**Results for crystals that contain aluminium: Debye temperature, Young's modulus and density**

Here the calculated Debye temperature, Young's modulus and density are shown for 7 crystals that contain aluminium. The values come from LDA calculations carried out in SIESTA.

| crystal | structure | elastic Debye temperature (K) | Young's modulus (GPa) | density (g/cm³) |
|---|---|---|---|---|
| AlGaAu | half-Heusler | 226.9 | 78.07 | 9.0 |
| Al2InAs3 | I-4m2 | 327.6 | 94.07 | 4.5 |
| AlIn2P3 | I-4m2 | 350.2 | 96.83 | 4.1 |
| AlAs | zinc blende | 387.6 | 103.79 | 3.7 |
| LiAlAu2 | Heusler | 263.1 | 121.10 | 12.3 |
| HfAlCu2 | Heusler | 351.1 | 168.96 | 9.9 |
| VAl3 | I4/mmm | 725.2 | 260.77 | 3.9 |

Of the crystals in the table, LiAlAu2 has the highest density, at 12.3 g/cm³, and AlAs has the lowest, at 3.7 g/cm³. In this table, a higher Debye temperature mostly goes along with a lower density. One exception is HfAlCu2 compared with Al2InAs3: its Debye temperature is higher, 351.1 K against 327.6 K, but its density of 9.9 g/cm³ is higher than the 4.5 g/cm³ of Al2InAs3.